**Films with (10-10) faces that contain nitrogen, with calculated band gap, electron affinity and ionisation energy**

The table lists band gap, electron affinity and ionisation energy for 12 films with (10-10) faces that contain nitrogen. All values were calculated with PBE in CP2K. The calculations use structures relaxed beforehand with PBEsol.

```
crystal            crystal structure                    film  band gap (eV)  electron affinity (eV)  ionisation energy (eV)
Ga2InN3(10-10)                     –  8 Å, In at the surface            0.3                     4.4                   4.726
ZrCdN2(10-10)                   R-3m                   3.8 Å            0.2                     4.2                   4.422
GaN(10-10)                  wurtzite                   5.5 Å            1.9                     3.8                   5.720
ScAl3In2N6(10-10)               P31m                  14.8 Å            1.7                     3.6                   5.362
AlGa2N3(10-10)                     –  8 Å, Al at the surface            1.8                     3.6                   5.418
Sc2InN3(10-10)                 P-3m1                   8.4 Å            0.2                     3.5                   3.711
ScAlN2(10-10)                   R-3m                   4.4 Å            0.1                     3.3                   3.468
Sc2GaN3(10-10)                 P-3m1                   5.4 Å            2.0                     3.2                   5.217
AlN(10-10)                  wurtzite                  10.8 Å            2.8                     3.0                   5.739
Sc2Al3InN6(10-10)               P31m                   9.8 Å            2.1                     2.2                   4.342
Sc2AlGa3N6(10-10)               P31m                  14.8 Å            2.1                     2.1                   4.176
BN(10-10)                   wurtzite                   6.6 Å            4.6                     1.2                   5.803
```

Band gap ranges from 0.1 eV for ScAlN2(10-10) to 4.6 eV for BN(10-10). The electron affinity mostly runs against the band gap. A larger band gap tends to mean a smaller electron affinity. An example that breaks the trend is GaN(10-10), whose band gap of 1.9 eV is larger than the 0.1 eV of ScAlN2(10-10), but whose electron affinity of 3.8 eV is larger than the 3.3 eV of ScAlN2(10-10).